The table lists transverse speed of sound, Young's modulus and maximum zone-centre phonon frequency without LO shift for 6 crystals that contain cadmium. We compute all values with vdW-DF-C09 in SIESTA 5.4.2. The calculations say nothing about whether all these crystals can be made. Some exist only on paper.

| crystal | structure | transverse speed of sound (km/s) | Young's modulus (GPa) | max. phonon at Γ, no LO shift (cm⁻¹) |
|---|---|---|---|---|
| CdSb2 | Pna2_1 | 1.6 | 39.22 | 196.6 |
| HfCdMoO6 | P312 | 2.7 | 140.78 | 742.4 |
| CdMoSiO6 | P312 | 3.2 | 150.29 | 784.9 |
| CdPbSeS | R3m | 1.8 | 65.10 | 209.4 |
| CsKCdSe2 | P-4m2 | 1.3 | 19.28 | 151.1 |
| Cd2Si | antifluorite | 1.7 | 49.76 | 212.7 |

The table shows the maximum zone-centre phonon frequency without LO shift mostly following the Young's modulus: higher Young's modulus, higher maximum zone-centre phonon frequency without LO shift. Not every pair follows the pattern. For CdPbSeS and Cd2Si, the Young's moduli are 65.10 GPa and 49.76 GPa, so CdPbSeS has the higher Young's modulus, yet the maximum zone-centre phonon frequencies without LO shift are 209.4 cm⁻¹ and 212.7 cm⁻¹, and the maximum zone-centre phonon frequency without LO shift of CdPbSeS is the lower one. For the maximum zone-centre phonon frequency without LO shift, CdMoSiO6 leads the table with 784.9 cm⁻¹, and CsKCdSe2 comes last with 151.1 cm⁻¹.